This table collects the calculated effective hole mass, volume per atom, density and minimum direct gap of 6 crystals that contain titanium. All values come from LDA calculations carried out in SIESTA.

```
crystal	structure	hole mass (mₑ)	volume per atom (Å³)	density (g/cm³)	minimum direct gap (eV)
TiO2	C2/m	3.71	11.55	3.8	2.99
TiGe3O8	Immm	1.41	9.61	5.7	1.49
Ti2SnPb3O9	Cmmm	0.47	12.38	8.8	2.39
HfTiPb2O6	P4/mmm	0.41	12.69	9.6	1.60
Ti4PdPt3Sn4	P-43m	0.80	19.04	9.9	0.78
TiZnGaIr	F-43m	0.51	13.88	11.2	0.66
```

The volume per atom ranges from 9.61 Å³ for TiGe3O8 to 19.04 Å³ for Ti4PdPt3Sn4. On the whole, a higher density goes with a larger volume per atom.

One departure from the tendency involves TiGe3O8 and TiO2. Although TiGe3O8 has the higher density of the two, at 5.7 g/cm³ against 3.8 g/cm³, its volume per atom of 9.61 Å³ is smaller than the 11.55 Å³ of TiO2. For each crystal the density follows from the mean atomic mass and the volume per atom: the former in u divided by the latter in Å³, times 1.6605, gives g/cm³.

Calculations with LDA typically underestimate volumes by a small amount, leading to densities that are slightly too high. Not all of the crystals considered here are necessarily obtainable in practice, as calculations of this kind cannot show that. Some are purely hypothetical.